## Computed maximum shift of a host atom, outward shift of the neighbours and gap between filled and empty levels for a set of point defects in crystals that contain zirconium

Calculated maximum shift of a host atom, outward shift of the neighbours and gap between filled and empty levels are given below for 8 point defects in crystals that contain zirconium. All values were obtained with r2SCAN+D3(BJ) using VASP.

```
crystal   crystal structure                                             defect  max. shift of a host atom (Å)  mean outward shift of neighbours (Å)  gap between filled and empty levels (eV)
Zr2HfS6               P-3m1                       Zr vacancy, cell of 35 atoms                          1.274                                   0.3                                      1.37
ZrSnSe4               P-3m1                       Sn vacancy, cell of 23 atoms                          0.957                                   0.0                                      0.54
ZrTiSeS3               P3m1                       Zr vacancy, cell of 23 atoms                          0.898                                   0.0                                      0.47
ZrIN                   R-3m                       Zr vacancy, cell of 23 atoms                          0.210                                   0.2                                      0.00
ZrBrN                  Pmmn                        N vacancy, cell of 23 atoms                          0.107                                   0.1                                      0.00
ZrTi2S6               P-3m1                Zr-on-Ti antisite, cell of 36 atoms                          0.093                                   0.1                                      0.41
ZrSeS                  C2/m                 S-on-Se antisite, cell of 36 atoms                          0.033                                   0.0                                      0.94
ZrHf3S8                C2/m  Zr-on-Hf antisite (site 1 of 2), cell of 24 atoms                          0.022                                   0.0                                      1.20
```

The 5 crystals that contain sulfur have a mean gap between filled and empty levels of 0.88 eV. For the remainder the mean is 0.18 eV. No clear trend links the gap between filled and empty levels to the outward shift of the neighbours among these crystals.